Below are density of states near the Fermi level, mean nearest-neighbour distance and work function of 20 films with (100) faces. All values were calculated with PBE in VASP 6.6.1.

| crystal | crystal structure | film | DOS within 0.2 eV of the Fermi level (states/eV per atom) | mean nearest-neighbour distance (Å) | work function (eV) |
|---|---|---|---|---|---|
| CoNi3Pt2(100) | C2/m | 19.2 Å | 1.36 | 2.544 | 5.14 |
| CoNiSi2(100) | P2_1 | 8.9 Å | 0.60 | 2.272 | 4.93 |
| FeNi(100) | C2/m | 12.3 Å | 1.03 | 2.456 | 4.87 |
| NiSi(100) | Pnma | 7.7 Å | 0.55 | 2.284 | 4.80 |
| Pd4S(100) | P-42_1c | 10.4 Å | 0.87 | 2.321 | 4.78 |
| ZnPd2Pt2(100) | – | 8 Å, Zn at the surface | 1.18 | 2.643 | 4.68 |
| Ta5Si2As3(100) | – | 9 Å, Si at the surface | 0.68 | 2.567 | 4.62 |
| NiCuAgSn(100) | Pmn2_1 | 8.9 Å | 0.49 | 2.642 | 4.40 |
| TiGe2(100) | Fddd | 6.3 Å | 0.91 | 2.568 | 4.03 |
| Li5Al9In6(100) | – | 10 Å, In at the surface | 0.37 | 2.821 | 4.03 |
| PdBi2(100) | I4/mmm | 5.0 Å | 0.58 | 2.895 | 3.97 |
| Mg5Zn2W7(100) | – | 12 Å, Zn at the surface | 0.70 | 2.657 | 3.81 |
| Ti4CN(100) | Cmmm | 3.5 Å | 1.04 | 2.043 | 3.78 |
| ZrTiSi2(100) | Pmn2_1 | 7.5 Å | 0.60 | 2.506 | 3.71 |
| TaV(100) | Cmmm | 4.8 Å | 0.93 | 2.581 | 3.63 |
| Mg4ZnPd(100) | C2/m | 5.0 Å | 0.50 | 2.793 | 3.53 |
| Ti2N(100) | rutile | 12.4 Å | 0.89 | 2.059 | 3.28 |
| La2CdCu2(100) | Cmmm | 4.3 Å | 1.36 | 2.760 | 3.06 |
| LaCuSbO(100) | P4/nmm | 8.2 Å | 0.38 | 2.407 | 2.89 |
| SrSi(100) | Cmcm | 4.8 Å | 1.28 | 2.764 | 2.77 |

Sorting by the mean nearest-neighbour distance leaves the density of states near the Fermi level without a clear pattern.